Here are 11 films that contain tin with their surface energy and mean nearest-neighbour distance. None of these numbers were measured. They come from MACE-MPA-0 calculations run in MACE.

```
crystal           crystal structure    film  surface energy (J/m²)  mean nearest-neighbour distance (Å)
NiCu2Sn(001)                   Cmcm   8.6 Å                  0.964                               2.5955
CuSn(10-10)               NiAs type  14.3 Å                  0.634                               2.6176
GeSnO4(010)                  P2_1/c   7.5 Å                  1.226                               1.8837
SnO2(001)                  P4_2/mnm   8.0 Å                  1.909                               2.0288
MgSnO2(010)                  P2_1/m   5.3 Å                  0.744                               2.0235
AuSnAs(100)                      C2  16.7 Å                  0.341                               2.5968
Ni3Sn(100)                     Pmmn   8.5 Å                  1.536                               2.5728
Mg3SnPb2Se6(010)               C2/m  12.4 Å                  0.290                               2.7230
CoSn2(101)                   I4/mcm  10.4 Å                  0.780                               2.6341
Ni2AuSn(001)                   Cmcm   4.3 Å                  0.953                               2.5993
Ge2SnO6(001)                   C2/c   5.3 Å                  1.103                               1.7969
```

The surface energy ranges from 0.290 J/m² for Mg3SnPb2Se6(010) up to 1.909 J/m² for SnO2(001). There is a clear trend. A larger mean nearest-neighbour distance tends to come with a lower surface energy. A few crystals may break it.

Not every crystal fits. NiCu2Sn(001) has a larger mean nearest-neighbour distance than MgSnO2(010), 2.5955 Å against 2.0235 Å. Yet its surface energy is higher, 0.964 J/m² against 0.744 J/m². Compare AuSnAs(100) and Ni3Sn(100). Their mean nearest-neighbour distance barely differs: 2.5968 Å against 2.5728 Å. Their surface energy does: 0.341 J/m² against 1.536 J/m².